**Net spin moment per atom, degree of spin polarisation near the Fermi level and density of states near the Fermi level computed for crystals of two elements**

We used VASP with AM05 to calculate the net spin moment per atom, degree of spin polarisation near the Fermi level and density of states near the Fermi level of 17 crystals of two elements, and the table summarizes what came out. All structures were relaxed with PBE before these calculations. The mean atomic mass listed in the table is taken from the formula rather than from the calculations.

```
crystal              net moment per atom (μB)  mean atomic mass (u)  degree of spin polarisation (%)  DOS within 0.2 eV of the Fermi level (states/eV per atom)
Ni2Pd (Immm)                            0.579                    75                               82                                                       1.75
NiPd (C2/m)                             0.533                    83                               79                                                       1.65
Fe5Pt3 (Im-3m)                          1.984                   108                               79                                                       1.40
Fe4N (P-43m)                            1.722                    47                               43                                                       1.30
Co3N (P6_322)                           0.716                    48                               53                                                       1.25
CoPd (C2/m)                             1.098                    83                               78                                                       1.23
Fe3Pd (Cu3Au type)                      2.138                    68                               75                                                       1.15
ZrMn2 (cubic Laves)                     0.494                    67                               41                                                       1.14
Fe4As (P-43m)                           1.794                    60                               39                                                       1.10
Fe5W3 (Im-3m)                           1.098                   104                               35                                                       1.09
Fe4C (Pm-3m)                            1.611                    47                               75                                                       1.03
Fe4P (P-43m)                            1.558                    51                               25                                                       0.99
Co5Cu3 (P-6m2)                          1.018                    61                               61                                                       0.85
Co3Mo (P6_3/mmc)                        0.206                    68                                8                                                       0.83
Fe3N (P6_322)                           1.544                    45                               49                                                       0.80
MnSi (P2_13)                            0.475                    42                               40                                                       0.70
CrSb (NiAs type)                        1.382                    87                               29                                                       0.58
```

As a rule, though not in every case, the crystals with a higher degree of spin polarisation near the Fermi level are also those with a higher density of states near the Fermi level. Fe3N and Fe5W3 run against this tendency. Although the degree of spin polarisation near the Fermi level of Fe3N is higher, 49 % as against 35 %, its density of states near the Fermi level (0.80 states/eV per atom) is lower than that of Fe5W3 (1.09 states/eV per atom).

The density of states near the Fermi level follows no steady trend along Fe4N 1.30 states/eV per atom, Fe4P 0.99 states/eV per atom, Fe4As 1.10 states/eV per atom, even though only one element changes down its group. The highest density of states near the Fermi level in the table belongs to Ni2Pd, at 1.75 states/eV per atom, while CrSb has the lowest, at 0.58 states/eV per atom. Taken as a group, the 4 crystals that contain palladium average 1.44 states/eV per atom in density of states near the Fermi level, against 1.00 states/eV per atom for all other entries.